The table lists the density of states near the Fermi level and surface energy of 9 films that contain copper, calculated with r2SCAN in VASP 6.6.1.

```
crystal,crystal structure,film,DOS within 0.2 eV of the Fermi level (states/eV per atom),surface energy (J/m²)
Sr2Cu3O5(100),Cmmm,3.9 Å,0.45,1.10
Al3Cu2(11-20),P-3m1,4.1 Å,0.31,1.13
Al3Cu3Ag(11-20),R3m,6.9 Å,0.34,1.17
ZnCuAgPt(110),Pmm2,6.7 Å,0.39,1.17
Cu3Ag(111),Cu3Au type,4.3 Å,0.28,1.26
AlCuAg(100),I4mm,4.7 Å,0.27,1.39
Cu4Pd(010),I4/m,7.3 Å,0.31,1.68
Sc3AlCu2(101),P4/mmm,12.3 Å,0.72,1.68
Cu2Pt(010),P2_1/m,6.7 Å,0.46,1.91
```

Comparing the surface energy with the density of states near the Fermi level does not reveal any clear pattern here. The density of states near the Fermi level ranges from 0.27 states/eV per atom for AlCuAg(100) to 0.72 states/eV per atom for Sc3AlCu2(101). Grouping the crystals helps here: the 4 that contain silver have a mean density of states near the Fermi level of 0.32 states/eV per atom, the rest a mean of 0.45 states/eV per atom.